Each row is one of 10 crystals that contain phosphorus, and the columns give the Young's modulus and volume per atom. The numbers are calculated, using PET-MAD-S 1.6 as implemented in UPET 0.3.1.

| crystal | structure | Young's modulus (GPa) | volume per atom (Å³) |
|---|---|---|---|
| YP | zinc blende | 15.10 | 31.1 |
| Ga2In2Sb3P | Fmm2 | 68.00 | 29.4 |
| Cd2SnPbP4 | I-4 | 65.65 | 26.2 |
| Al5Sb2As2P | Cm | 89.71 | 24.9 |
| Al4As3P | Cm | 104.44 | 22.3 |
| AlGa2As2P | Pm | 106.10 | 22.0 |
| Ga7AsP6 | R3m | 119.20 | 20.6 |
| Zr4Al2SbP | Pm | 167.14 | 19.6 |
| Ta3Nb3AsP5 | Cm | 249.24 | 16.1 |
| AlB5As2P4 | P3m1 | 244.62 | 13.6 |

The Young's modulus is highest for Ta3Nb3AsP5 (249.24 GPa) and lowest for YP (15.10 GPa). The volume per atom and the Young's modulus mostly pull in opposite directions here. Where the volume per atom is larger, the Young's modulus is usually lower.

Ga2In2Sb3P and Cd2SnPbP4 go against the trend. Ga2In2Sb3P has the larger volume per atom of the two (29.4 Å³ versus 26.2 Å³), but its Young's modulus of 68.00 GPa is higher than the 65.65 GPa we get for Cd2SnPbP4. A quick split helps here: the 6 crystals that contain arsenic come to 152.22 GPa in mean Young's modulus, the others to 78.97 GPa.